So far, 8 point defects in crystals that contain barium have been calculated with r2SCAN in the unnamed plane-wave code, and their change in volume per atom and gap between filled and empty levels are listed in the table.

| crystal | crystal structure | defect | change in volume (%) | gap between filled and empty levels (eV) |
|---|---|---|---|---|
| Ba4Zr3O10 | I4/mmm | Na-doped, cell of 34 atoms | −0.7 | 0.00 |
| BaCuN | C2/c | O-doped, cell of 36 atoms | −0.4 | 0.00 |
| BaTiS4 | C2/c | Zr-doped, cell of 48 atoms | 0.9 | 1.64 |
| Ba2MgAs2 | Cmc2_1 | Cs-doped, cell of 30 atoms | 1.0 | 0.00 |
| BaScCuSe3 | Cmcm | Bi-doped, cell of 36 atoms | 1.4 | 0.00 |
| BaCu2O2 | I4_1/amd | Se-doped, cell of 30 atoms | 3.9 | 1.69 |
| Ba2SnO4 | I4/mmm | S-doped, cell of 35 atoms | 4.2 | 3.02 |
| BaWO4 | I4_1/a | 12.5% Se | 15.6 | 3.47 |

For the rest of the table the mean gap between filled and empty levels is 0.41 eV, whereas the 4 crystals that contain oxygen average 2.04 eV. With some exceptions, the crystals whose gap between filled and empty levels is larger also show a larger change in volume per atom. The trend does not hold for Zr-doped BaTiS4 and Bi-doped BaScCuSe3. Although Zr-doped BaTiS4 has the larger gap between filled and empty levels (1.64 eV against 0.00 eV), its change in volume per atom is smaller: 0.9 % against 1.4 %.